**Volume per atom and formation energy of crystals that contain carbon**

This table lists the volume per atom and formation energy of 8 crystals that contain carbon, calculated with PBE in VASP 6.6.1. The mean atomic mass is determined by the formula and is therefore independent of the method used.

| crystal | structure | mean atomic mass (u) | volume per atom (Å³) | formation energy (eV/atom) |
|---|---|---|---|---|
| Si5PbC6 | P31m | 35.0 | 11.58 | 0.07 |
| LaYNi2C4 | Pmm2 | 49.2 | 13.17 | -0.35 |
| Zr6AlSiC4 | P-6m2 | 54.2 | 15.62 | -0.84 |
| TaNb5C2N4 | Cm | 60.5 | 11.78 | -0.89 |
| MgVOs2C4 | P4mm | 63.0 | 11.87 | 0.59 |
| Ti3Ta3C4N2 | P4mm | 63.5 | 10.58 | -1.01 |
| SmCr2GaC | Cmcm | 67.2 | 15.00 | -0.13 |
| Hf6AlC7 | R-3m | 84.4 | 12.21 | -0.76 |

The values of the volume per atom and of the formation energy appear unrelated across these crystals. Zr6AlSiC4 shows the largest volume per atom in the set, 15.62 Å³, while Ti3Ta3C4N2 shows the smallest, 10.58 Å³. TaNb5C2N4 and MgVOs2C4 have nearly the same volume per atom (11.78 Å³ and 11.87 Å³) but clearly different values of the formation energy (-0.89 eV/atom and 0.59 eV/atom).

The data set includes crystals that exist only on paper. Whether each of them can be made is not something these calculations reveal.